Crystals that contain antimony: calculated longitudinal speed of sound, shear modulus and mean nearest-neighbour distance

The following table gives calculated values of longitudinal speed of sound, shear modulus and mean nearest-neighbour distance for 12 crystals that contain antimony. The calculations were carried out in SevenNet at the SevenNet-l3i5 level.

```
crystal        structure  longitudinal speed of sound (km/s)  shear modulus (GPa)  mean nearest-neighbour distance (Å)
Li6SbAsO8             P2                               6.478                58.36                                 1.96
AlSb3As4            Pmm2                               3.213                18.50                                 2.64
GaAlSb2           Pmn2_1                               3.513                17.01                                 2.68
TaNb3Sb2As2         Pmm2                               4.935                48.27                                 2.70
Ga2In2SbP3            Cm                               4.527                30.54                                 2.49
Ga4Sb2AsP            R3m                               4.028                24.80                                 2.50
Ba2ScSbO6         P4/mmm                               6.160                83.57                                 2.20
In3Sb2P             Pmm2                               3.572                17.46                                 2.72
AlGa2In5Sb5P3         Pm                               3.758                19.50                                 2.60
TaSbO5              Amm2                               6.415                65.03                                 1.94
Ga3In2Sb5             C2                               3.108                15.68                                 2.72
In4SbAsP2           Pmm2                               3.946                23.79                                 2.65
```

At the upper end of the shear modulus values stands Ba2ScSbO6 with 83.57 GPa, and at the lower end stands Ga3In2Sb5 with 15.68 GPa. As a rule, though not without exceptions, the crystals with a higher shear modulus are also those with a higher longitudinal speed of sound. An exception to the trend appears when Ba2ScSbO6 is compared with Li6SbAsO8. The shear modulus of Ba2ScSbO6, 83.57 GPa, is higher than that of Li6SbAsO8, 58.36 GPa, and still its longitudinal speed of sound is lower, 6.160 km/s against 6.478 km/s.